Crystals of space group R-3m: mean nearest-neighbour distance and density

Using UPET with PET-MAD-S 1.6+D3(BJ), the mean nearest-neighbour distance and density were calculated for 9 crystals of space group R-3m. The table shows the results. The mean atomic mass is not a result of the calculations. It follows directly from the formula.

```
crystal	mean atomic mass (u)	mean nearest-neighbour distance (Å)	density (g/cm³)
BSe	44.89	1.8834	4.766
B6P	13.69	1.7569	2.637
GaInN2	53.14	2.1822	8.119
Zr3Hf2O10	52.71	2.1855	8.117
HfNCl	75.98	2.3148	7.423
SnS2	60.94	2.5703	4.414
In2S3	65.16	2.5737	4.859
GaAlN2	31.18	2.0400	5.960
InS	73.44	2.5224	4.629
```

On the whole, the mean atomic mass is higher where the mean nearest-neighbour distance is larger. The tendency does not hold for SnS2 and HfNCl: SnS2 has the larger mean nearest-neighbour distance, 2.5703 Å against 2.3148 Å, but a lower mean atomic mass, 60.94 u against 75.98 u. At the top of the range of mean nearest-neighbour distance is In2S3 with 2.5737 Å. At the bottom is B6P with 1.7569 Å.